**Maximum gap near the Fermi level and maximum atomic spin moment of point defects in crystals that contain oxygen**

The table below covers 13 point defects in crystals that contain oxygen. The maximum gap near the Fermi level and maximum atomic spin moment in it were calculated with r2SCAN+rVV10, using the unnamed plane-wave code. Just so it's clear, the relaxation of the structures was done earlier, with PBE.

| crystal | crystal structure | defect | max. gap near the Fermi level (eV) | max. spin moment of an atom (μB) |
|---|---|---|---|---|
| HfZnFe2O6 | R3 | N-doped, cell of 40 atoms | 0.9 | 3.794 |
| MgNiO2 | C2/m | Ni vacancy (site 2 of 2), cell of 23 atoms | 0.9 | 1.627 |
| AlFe2BiO6 | R3 | Li interstitial, cell of 41 atoms | 0.9 | 3.728 |
| Ba4Ti2PtO10 | Cmce | Li interstitial, cell of 35 atoms | 1.0 | 0.481 |
| Na2FeO4 | Cmcm | 8.33% Mg | 1.1 | 1.485 |
| SrAg4PbO4 | C2 | N-doped, cell of 30 atoms | 1.1 | 0.536 |
| Li2MgMn3O8 | R-3m | F interstitial, cell of 29 atoms | 1.8 | 2.540 |
| La2LuYO6 | Pm | N-doped, cell of 40 atoms | 2.4 | 0.735 |
| RbLuSO | R3m | Rb interstitial, cell of 29 atoms | 2.4 | 0.025 |
| Mg2SnO4 | Imma | Al-doped, cell of 28 atoms | 3.2 | 0.241 |
| ZnSiO3 | C2/m | Zn-on-Si antisite, cell of 30 atoms | 3.3 | 0.348 |
| SiO2 | C222_1 | Si vacancy, cell of 35 atoms | 3.5 | 0.757 |
| CsInWMoO8 | P3m1 | Cs interstitial, cell of 37 atoms | 3.9 | 0.131 |

A crystal with a larger maximum atomic spin moment here usually has a smaller maximum gap near the Fermi level, though it isn't a strict rule. Not every crystal fits, though. The Si vacancy in SiO2 has a maximum atomic spin moment of 0.757 μB against 0.025 μB for the Rb interstitial in RbLuSO, but its maximum gap near the Fermi level, at 3.5 eV, is larger than the 2.4 eV of the Rb interstitial in RbLuSO.

Going by the trend, the F interstitial in Li2MgMn3O8 has the larger maximum atomic spin moment, 2.540 μB against 0.481 μB for the Li interstitial in Ba4Ti2PtO10, so one would expect the usual ordering in maximum gap near the Fermi level. It does not hold here either, since 1.8 eV for the F interstitial in Li2MgMn3O8 is larger than 1.0 eV for the Li interstitial in Ba4Ti2PtO10. The 3 crystals that contain iron have a mean maximum gap near the Fermi level of 1.0 eV, and the rest have one of 2.4 eV.